## Comparison of band gaps across crystals that contain magnesium

For 6 crystals that contain magnesium, the band gaps were calculated with WC in GPAW 26.7.0. The results follow. The crystal structures were relaxed beforehand with LDA. Mean atomic masses are taken from the formulas, not from the calculations.

```
crystal            band gap (eV)  mean atomic mass (u)
MgS (P6_3mc)                 3.4                 28.18
Mg2ZnO3 (P-3m1)              3.3                 27.00
Mg4ZnCdO6 (P2/m)             2.6                 30.92
Mg4CdHgO6 (P2/m)             1.3                 42.18
Mg6ZnCdSe8 (Cmmm)            0.3                 59.71
Mg3SiTe (Pmmm)               0.0                 45.72
```

At the two ends of the range in band gap stand MgS, with 3.4 eV, and Mg3SiTe, with 0.0 eV. The band gap and the mean atomic mass broadly move in opposite directions across the table. An exception is MgS. With a larger band gap than Mg2ZnO3 (3.4 eV and 3.3 eV), it has the higher mean atomic mass (28.18 u and 27.00 u).